Listed below are 9 crystals of space group I-4m2 together with their density, Poisson's ratio and isotopically pure lattice thermal conductivity at 300 K, as calculated with PET-OMAD-S in UPET.

```
crystal    density (g/cm³)  Poisson's ratio  lattice thermal conductivity at 300 K, single isotopes (W/(m K))
B3PN2                  3.3             0.15                                                            224.36
AlB2AsP2               3.4             0.25                                                            110.33
AlGa2AsP2              4.0             0.26                                                             25.23
AlGa4Sb5               5.3             0.27                                                             23.15
AlGa2P3                3.5             0.27                                                             43.89
Si4GeSn                3.7             0.28                                                             29.75
AlIn2P3                4.1             0.29                                                             29.29
ScAl2N3                3.3             0.32                                                            102.69
KLiMgTe2               3.6             0.33                                                              0.89
```

On the whole, the density is lower in crystals whose isotopically pure lattice thermal conductivity at 300 K is higher, although not in every case. A counterexample is provided by AlIn2P3 and KLiMgTe2. With an isotopically pure lattice thermal conductivity at 300 K of 29.29 W/(m K), AlIn2P3 lies above KLiMgTe2 at 0.89 W/(m K), but its density, at 4.1 g/cm³, is higher than the 3.6 g/cm³ found for KLiMgTe2. The 3 crystals that contain gallium have a mean density of 4.3 g/cm³, the others one of 3.6 g/cm³.